For 7 crystals of space group P4mm, the mean nearest-neighbour distance and maximum atomic spin moment were obtained from PBEsol calculations carried out in VASP, and the results are compiled below. Unlike the other quantities, the mean atomic mass is fixed by the chemical formula and requires no calculation.

| crystal | mean nearest-neighbour distance (Å) | mean atomic mass (u) | max. spin moment of an atom (μB) |
|---|---|---|---|
| BaYCoCuO5 | 2.038 | 47.6 | 0.2 |
| CeDyFe2Si2 | 2.489 | 78.4 | 4.7 |
| Mn2Cu2BiAs | 2.589 | 86.8 | 3.7 |
| Fe2Co3Au3 | 2.510 | 109.9 | 2.9 |
| Mn2Au2SbAs | 2.648 | 116.7 | 3.6 |
| Mn2Fe2Co3Pt7 | 2.639 | 126.0 | 3.6 |
| FeCoPt2 | 2.542 | 126.2 | 2.8 |

A broad positive correlation between mean nearest-neighbour distance and mean atomic mass is observed, with a larger mean nearest-neighbour distance mostly going together with a higher mean atomic mass. An exception is provided by Mn2Au2SbAs and FeCoPt2: Mn2Au2SbAs has the larger mean nearest-neighbour distance (2.648 Å against 2.542 Å), yet its mean atomic mass is lower (116.7 u against 126.2 u). The upper end of the mean nearest-neighbour distance range is occupied by Mn2Au2SbAs (2.648 Å) and the lower end by BaYCoCuO5 (2.038 Å). CeDyFe2Si2 and Fe2Co3Au3 have nearly the same mean nearest-neighbour distance (2.489 Å and 2.510 Å) but clearly different mean atomic masses (78.4 u and 109.9 u).